Results for crystals that contain zirconium: densities of states near the Fermi level

This table holds calculated densities of states near the Fermi level for 12 crystals that contain zirconium. The method was PBEsol, run in Quantum ESPRESSO. The geometries were not relaxed in these runs. They had been relaxed with r2SCAN before. Unlike the other columns, the mean atomic mass is fixed by the formula. It was not calculated.

| crystal | structure | DOS within 0.2 eV of the Fermi level (states/eV per atom) | mean atomic mass (u) |
|---|---|---|---|
| ZrHfC2 | P4/mmm | 0.143 | 73 |
| ZrSi2 | Cmcm | 0.244 | 49 |
| ZrAl3 | I4/mmm | 0.273 | 43 |
| ZrTi2MoC4 | C2/m | 0.346 | 41 |
| ZrHf2Ti2N5 | Imm2 | 0.384 | 61 |
| ZrNbPb2O6 | Fm-3m | 0.394 | 69 |
| ZrTiN2 | C2/m | 0.407 | 42 |
| ZrNb3Mo2C3 | P3m1 | 0.501 | 66 |
| ZrPd3Si2Ge2 | Pm | 0.513 | 76 |
| ZrTi2MoGe4 | C2/m | 0.546 | 72 |
| ZrTi2MoSi4 | C2/m | 0.560 | 49 |
| ZrSi2 | fluorite | 0.938 | 49 |

For ZrSi2 (fluorite), the density of states near the Fermi level is 0.938 states/eV per atom. No other crystal here reaches that. At the other end stands ZrHfC2, with 0.143 states/eV per atom. Here the mean atomic mass does not follow the density of states near the Fermi level in any clear pattern. The crystals that contain silicon number 4. They have a mean density of states near the Fermi level of 0.564 states/eV per atom. For the rest it is 0.374 states/eV per atom.